**Change in volume per atom and distance to the site's neighbours in a set of point defects in crystals that contain selenium**

Here we have 9 point defects in crystals that contain selenium, and for each of them the change in volume per atom and distance to the site's neighbours as calculated with PET-OMat-S. The calculations were run in UPET.

| crystal | crystal structure | defect | change in volume (%) | mean distance to neighbours (Å) |
|---|---|---|---|---|
| RbLiSe | P4/nmm | Cd-doped, cell of 24 atoms | 3.434 | 2.7687 |
| Cu2Se | Cmcm | 6.25% As | -0.116 | 2.3483 |
| Li4PbSe2I2 | P4/mmm | 25% S | -8.048 | 2.6029 |
| GeSeS | Cc | 25% Ga | -3.928 | 2.3849 |
| In4SeS5 | C2 | Cd-doped, cell of 40 atoms | 0.090 | 2.7405 |
| ZnSe | I-4m2 | 6.25% In, −1% biaxial strain in the (001) plane | 1.514 | 2.6351 |
| Li2Se | antifluorite | 12.5% Zn, +0.5% biaxial strain in the (110) plane | 2.999 | 2.7243 |
| Cu3Se2 | P-42_1m | 12.5% P | -1.637 | 2.3338 |
| YSe | I4/mmm | I-doped, −2.4% biaxial strain in the (001) plane, cell of 32 atoms | 0.696 | 2.9980 |

As a rule, though not a strict one, the crystals with a larger change in volume per atom are also those with a larger distance to the site's neighbours. Cu2Se with 6.25% As does not fit this tendency: its change in volume per atom is larger than that of Li4PbSe2I2 with 25% S (-0.116 % against -8.048 %), yet its distance to the site's neighbours is smaller (2.3483 Å against 2.6029 Å). The largest change in volume per atom in the table belongs to Cd-doped RbLiSe, at 3.434 %, and the smallest to Li4PbSe2I2 with 25% S, at -8.048 %.